### Calculated values: maximum zone-centre phonon frequency without LO shift, elastic constant C44 and Young's modulus of crystals that contain boron

Calculations with PET-OMAD-S, performed in UPET, provide the maximum zone-centre phonon frequency without LO shift, elastic constant C44 and Young's modulus of the 17 crystals that contain boron shown below. Calculations of this kind do not show whether all of these crystals can be made, and some of them exist only on paper.

\begin{tabular}{lrrr}
\hline
crystal & max. phonon at Γ, no LO shift (cm⁻¹) & C44 (GPa) & Young's modulus (GPa) \\
\hline
YSc2BN4 (I4/mmm) & 877.07 & 42 & 198 \\
AlB2N3 (P3m1) & 1148.07 & 157 & 474 \\
LuRh3B (Pm-3m) & 517.66 & 57 & 194 \\
Hf3BC2 (I4/mmm) & 629.57 & 107 & 336 \\
GaB2P3 (P3m1) & 745.73 & 44 & 160 \\
MgNi3B (Pm-3m) & 653.74 & 35 & 164 \\
TaNb2WB4 (R3m) & 680.26 & 183 & 377 \\
BPS4 (I-4) & 678.21 & 36 & 75 \\
Sc6InB2Sb (P4/mmm) & 536.25 & 58 & 156 \\
InBN2 (I-42d) & 814.55 & 168 & 306 \\
GaBSbP (P3m1) & 662.34 & 47 & 140 \\
GaIn2BAs4 (I-4) & 560.84 & 47 & 93 \\
B2PN (R3m) & 995.43 & 178 & 413 \\
SrZrB4C4 (P4/m) & 1342.50 & 86 & 307 \\
BP (zinc blende) & 791.85 & 157 & 314 \\
HfTiB2 (R-3m) & 525.31 & 128 & 200 \\
GaCuBTe4 (I-4) & 558.47 & 25 & 48 \\
\hline
\end{tabular}

At 474 GPa, AlB2N3 has the highest Young's modulus in the table, and GaCuBTe4, at 48 GPa, has the lowest. In most cases, a crystal with a higher elastic constant C44 than another also has the higher Young's modulus of the two. Compared with YSc2BN4, Sc6InB2Sb has a higher elastic constant C44 (58 GPa versus 42 GPa) but a lower Young's modulus (156 GPa versus 198 GPa), contrary to the general pattern. A further exception is GaIn2BAs4, whose elastic constant C44 of 47 GPa is higher than the 35 GPa of MgNi3B, yet whose Young's modulus of 93 GPa is lower than that of MgNi3B (164 GPa). For the 4 crystals that contain gallium, the mean Young's modulus comes to 110 GPa, whereas the other crystals average 270 GPa.